Computed bulk modulus and Young's modulus for a set of crystals of space group Fmmm

The following table reports calculated bulk modulus and Young's modulus for 8 crystals of space group Fmmm, obtained with MACE-MPA-0 in MACE 0.3.16.

| crystal | bulk modulus (GPa) | Young's modulus (GPa) |
|---|---|---|
| Sr3CaAs2H2 | 38.77 | 62 |
| Ta4V | 194.53 | 125 |
| FeSiGe | 106.63 | 138 |
| Al2Co3Ag3 | 126.25 | 141 |
| Al2Co3Au3 | 149.91 | 152 |
| Al2Co3Cu3 | 151.83 | 175 |
| Al2Co3Pt3 | 207.20 | 226 |
| Ta2Mo3 | 281.30 | 251 |

The bulk modulus and the Young's modulus are positively correlated: where the bulk modulus is higher, the Young's modulus is usually higher too. For Ta4V and Al2Co3Ag3 the trend is reversed: Ta4V has the higher bulk modulus of the two (194.53 GPa against 126.25 GPa), while its Young's modulus is lower (125 GPa against 141 GPa).

With a Young's modulus of 251 GPa, Ta2Mo3 stands at the upper end of the range, while Sr3CaAs2H2, at 62 GPa, marks the lower end. The steps down the group in the series Al2Co3Cu3 175 GPa, Al2Co3Ag3 141 GPa, Al2Co3Au3 152 GPa do not produce a uniform change in the Young's modulus.